The data set covers 8 crystals that contain nitrogen. For each crystal it gives formation energy and density, calculated with PET-MAD-S 1.6+D3(BJ) using UPET 0.3.1.

```
crystal    structure  formation energy (eV/atom)  density (g/cm³)
LiAsNF           R3m                      -1.252             3.99
Al2BAsN4          Cm                      -0.672             4.34
Si3Ge3N8         P-6                      -0.797             4.39
B4As3N          Pmm2                      -0.033             5.13
YAlN2           R-3m                      -1.587             5.31
GaN         wurtzite                      -0.725             6.17
LuBe2N2Cl      P-6m2                      -1.286             6.41
ScGa2InN4        R3m                      -0.676             7.01
```

The formation energy ranges from -1.587 eV/atom for YAlN2 to -0.033 eV/atom for B4As3N. Knowing the density of a crystal here says little about its formation energy. Some crystals in this set exist only on paper. Calculations of this kind cannot tell which ones can be made.